Using MACE-MPA-0 in MACE, we obtained the density and mean nearest-neighbour distance of 13 crystals of space group P6/mmm. The table shows them. The mean atomic mass follows directly from the composition. It is not computed.

```json
[
  {"crystal": "MgGa6Co6", "density (g/cm³)": 7.7, "mean atomic mass (u)": 61.2, "mean nearest-neighbour distance (Å)": 2.486},
  {"crystal": "ScAl2", "density (g/cm³)": 3.0, "mean atomic mass (u)": 33.0, "mean nearest-neighbour distance (Å)": 2.723},
  {"crystal": "ErPt5", "density (g/cm³)": 17.3, "mean atomic mass (u)": 190.4, "mean nearest-neighbour distance (Å)": 2.749},
  {"crystal": "KFe2Hg9", "density (g/cm³)": 10.3, "mean atomic mass (u)": 163.0, "mean nearest-neighbour distance (Å)": 2.913},
  {"crystal": "CaCu5", "density (g/cm³)": 6.4, "mean atomic mass (u)": 59.6, "mean nearest-neighbour distance (Å)": 2.587},
  {"crystal": "CaCd2", "density (g/cm³)": 5.5, "mean atomic mass (u)": 88.3, "mean nearest-neighbour distance (Å)": 3.077},
  {"crystal": "YRu3B2", "density (g/cm³)": 8.6, "mean atomic mass (u)": 69.0, "mean nearest-neighbour distance (Å)": 2.333},
  {"crystal": "ScGa2", "density (g/cm³)": 5.7, "mean atomic mass (u)": 61.5, "mean nearest-neighbour distance (Å)": 2.670},
  {"crystal": "GdCo5", "density (g/cm³)": 9.0, "mean atomic mass (u)": 75.3, "mean nearest-neighbour distance (Å)": 2.507},
  {"crystal": "LuRu5", "density (g/cm³)": 11.3, "mean atomic mass (u)": 113.4, "mean nearest-neighbour distance (Å)": 2.666},
  {"crystal": "ScB2", "density (g/cm³)": 3.7, "mean atomic mass (u)": 22.2, "mean nearest-neighbour distance (Å)": 2.049},
  {"crystal": "GaNi2", "density (g/cm³)": 8.6, "mean atomic mass (u)": 62.4, "mean nearest-neighbour distance (Å)": 2.404},
  {"crystal": "YAl3Ru2", "density (g/cm³)": 6.0, "mean atomic mass (u)": 62.0, "mean nearest-neighbour distance (Å)": 2.641}
]
```

Crystals with a higher density tend to have a higher mean atomic mass. An exception is MgGa6Co6. Its density of 7.7 g/cm³ is higher than the 5.5 g/cm³ of CaCd2. Its mean atomic mass of 61.2 u is lower than the 88.3 u of CaCd2. The volume per atom of CaCd2 is 26.775 Å³, compared with 13.204 Å³ for MgGa6Co6. This outweighs the heavier atoms of CaCd2, so CaCd2 is the less dense of the two.